Let me start with what is in the table: 10 crystals of space group C2 that contain carbon and their formation energy and mean nearest-neighbour distance, each value from a GPAW 26.7.0 calculation with PBE.

| crystal | formation energy (eV/atom) | mean nearest-neighbour distance (Å) |
|---|---|---|
| GeSnPb6C4 | 1.1544 | 2.4328 |
| Si6Ge5Sn2C3 | 0.4611 | 2.1513 |
| Si3Ge5Sn2C10 | 0.3239 | 1.9811 |
| Al10Ga2C3 | 0.2879 | 2.0863 |
| Al4Ga8C3 | 0.2847 | 2.0890 |
| Si3GeC2 | 0.2374 | 2.0014 |
| Si11C | 0.0812 | 2.1814 |
| Ge2CO6 | -1.3260 | 1.5646 |
| Si2GeCO8 | -1.9029 | 1.5519 |
| Si2CO6 | -2.0459 | 1.4987 |

On the whole, formation energy and mean nearest-neighbour distance go up together, in the sense that crystals whose formation energy is higher mostly have a larger mean nearest-neighbour distance. Not every pair fits. With 0.3239 eV/atom, Si3Ge5Sn2C10 has a higher formation energy than Si11C (0.0812 eV/atom), and still its mean nearest-neighbour distance of 1.9811 Å is smaller than that of Si11C, 2.1814 Å.